The electronic permittivity, effective electron mass and lattice parameter a given here for 7 crystals of space group Fd-3m are computed values. They come from PBEsol calculations carried out with Quantum ESPRESSO 7.5. The mean atomic mass is not a calculated result. It follows directly from the chemical formula.

\begin{tabular}{lrrrr}
\hline
crystal & mean atomic mass (u) & electronic relative permittivity & electron mass (mₑ) & a (Å) \\
\hline
In2Ge2O7 & 44 & 4.86 & 0.2 & 9.76 \\
SnO2 & 50 & 2.71 & 0.2 & 8.84 \\
TiO2 & 27 & 3.21 & 0.9 & 8.34 \\
Ge3N4 & 39 & 6.88 & 0.4 & 8.23 \\
CsAlO2 & 48 & 3.32 & 0.3 & 8.12 \\
Si3N4 & 20 & 5.31 & 0.4 & 7.75 \\
SiO2 & 20 & 2.09 & 0.6 & 7.43 \\
\hline
\end{tabular}

Of all crystals listed, Ge3N4 has the highest electronic permittivity (6.88). SiO2 has the lowest electronic permittivity (2.09). The data give no sign of a systematic connection between effective electron mass and electronic permittivity.